### Formation energy and mean nearest-neighbour distance in crystals that contain phosphorus, calculated values

The table lists the formation energy and mean nearest-neighbour distance of 13 crystals that contain phosphorus, calculated with PBEsol in the unnamed plane-wave code.

| crystal | structure | formation energy (eV/atom) | mean nearest-neighbour distance (Å) |
|---|---|---|---|
| BiPO4 | Cmmm | -1.37 | 1.81 |
| Ge3P2N2 | P2_1/m | 0.17 | 1.99 |
| Sc3B5P8 | Pm | -0.45 | 2.05 |
| Al3B2AsP4 | R3m | -0.17 | 2.16 |
| In2PN | P3m1 | 0.07 | 2.27 |
| WP2 | Pa-3 | 0.35 | 2.34 |
| Ga3In2As2P3 | R3m | -0.26 | 2.42 |
| Ga2In2BiP3 | Cm | -0.13 | 2.46 |
| Zn3In3AsP2Te3 | Cm | -0.30 | 2.47 |
| Eu3Zn6AsP5 | P31m | -0.75 | 2.52 |
| Hf3AsPS3 | P-6 | -1.18 | 2.54 |
| GePbAsP | Cm | 0.10 | 2.57 |
| Hf4BiAsP2 | P-6m2 | -1.07 | 2.62 |

No clear link between the formation energy and the mean nearest-neighbour distance appears in these data. Of the crystals listed, WP2 has the highest formation energy, at 0.35 eV/atom, and BiPO4 the lowest, at -1.37 eV/atom. Averaged over the 3 crystals that contain bismuth, the formation energy is -0.86 eV/atom, against -0.24 eV/atom for the rest. The calculations do not establish that each of these crystals can be made, and some exist only on paper.